### Table of films with (001) faces with ionisation energy, minimum direct gap and electron affinity

Here are 17 films with (001) faces with their ionisation energy, minimum direct gap and electron affinity. These values come from HSE06@PBE calculations run in GPAW. Before these calculations, the structures had been relaxed with a different method, PBEsol.

| crystal | crystal structure | film | ionisation energy (eV) | minimum direct gap (eV) | electron affinity (eV) |
|---|---|---|---|---|---|
| CsCl(001) | rock salt | 3.5 Å | 6.66 | 5.62 | 1.0 |
| AlHO2(001) | Pa-3 | 11.9 Å | 8.30 | 6.03 | 2.3 |
| BaCl2(001) | Pnma | 4.7 Å | 8.76 | 7.20 | 1.6 |
| CaMgO4(001) | P2_1/c | 5.2 Å | 6.03 | 5.07 | 1.1 |
| GeO2(001) | Pbcn | 4.8 Å | 9.62 | 5.30 | 4.3 |
| SrWO4(001) | I4_1/a | 11.8 Å | 8.40 | 6.25 | 2.1 |
| TaAgS3(001) | Pnma | 18.4 Å | 6.28 | 1.42 | 4.9 |
| InSe(001) | Pnnm | 10.3 Å | 5.84 | 1.25 | 4.7 |
| Si(001) | diamond | 4.1 Å, H-capped | 6.13 | 3.36 | 3.2 |
| PtI2(001) | P2_1/c | 6.7 Å | 6.07 | 0.97 | 5.2 |
| Li2PtF6(001) | P4_2/mnm | 18.3 Å | 8.53 | 4.62 | 3.9 |
| SnO2(001) | rutile | 6.4 Å | 8.35 | 2.44 | 5.9 |
| KClO4(001) | Pnma | 10.9 Å | 8.82 | 7.66 | 1.2 |
| ZnO(001) | rock salt | 14.9 Å | 6.53 | 3.79 | 4.0 |
| YGaO3(001) | C2/m | 18.1 Å | 7.90 | 3.25 | 4.6 |
| MgS(001) | – | 10 Å, Mg at the surface | 6.23 | 4.37 | 2.2 |
| SiGeO4(001) | P2_1/c | 9.4 Å | 8.54 | 4.49 | 4.0 |

There is a general tendency for the minimum direct gap to be larger when the ionisation energy is higher, but it is a tendency, not a strict rule. Compare SnO2(001) with CaMgO4(001). Although SnO2(001) has the higher ionisation energy, 8.35 eV against 6.03 eV, its minimum direct gap of 2.44 eV is smaller than that of CaMgO4(001), 5.07 eV. SiGeO4(001) and CsCl(001) are also an exception. The ionisation energy of SiGeO4(001) (8.54 eV) is higher than that of CsCl(001) (6.66 eV), and still the minimum direct gap of SiGeO4(001) (4.49 eV) is smaller than the 5.62 eV of CsCl(001). Compare TaAgS3(001) and MgS(001). Their ionisation energy is almost equal, 6.28 eV and 6.23 eV, while the minimum direct gap is 1.42 eV for TaAgS3(001) and 4.37 eV for MgS(001). Averaged over the 9 crystals that contain oxygen, the ionisation energy comes to 8.05 eV, compared with 6.81 eV for the remaining ones. Of all the entries, InSe(001) has the lowest ionisation energy (5.84 eV), while GeO2(001) has the highest (9.62 eV).